The table below lists the density, Fermi velocity and formation energy of 16 crystals of space group R-3m, all calculated with PBE in GPAW 26.7.0.

| crystal | density (g/cm³) | mean Fermi velocity (×10⁵ m/s) | formation energy (eV/atom) |
|---|---|---|---|
| Y2C | 4.6 | 2.2 | -0.36 |
| LaY | 5.5 | 3.3 | 0.01 |
| NbCrC2 | 7.0 | 3.7 | -0.23 |
| TiNb | 6.5 | 3.9 | 0.17 |
| TiMo | 7.3 | 4.0 | 0.18 |
| CrCuSe2 | 6.4 | 4.1 | -0.25 |
| ZnNi | 8.4 | 4.2 | -0.14 |
| NbCu | 8.4 | 5.2 | 0.24 |
| TiMoN2 | 7.3 | 5.3 | -0.92 |
| Sn2NCl | 5.7 | 5.3 | 0.04 |
| TiNbC2 | 6.4 | 6.1 | -0.79 |
| HgSbSe2 | 7.5 | 6.7 | -0.15 |
| IrRu | 17.3 | 6.8 | -0.01 |
| Sn2PN | 6.5 | 8.5 | 0.40 |
| NaIn | 4.1 | 8.9 | -0.06 |
| ZnAl | 4.8 | 14.4 | 0.01 |

In this table I can't see any clear relation between Fermi velocity and formation energy. If you take the 3 entries that contain carbon, their formation energy averages -0.46 eV/atom. For the others the average is -0.04 eV/atom.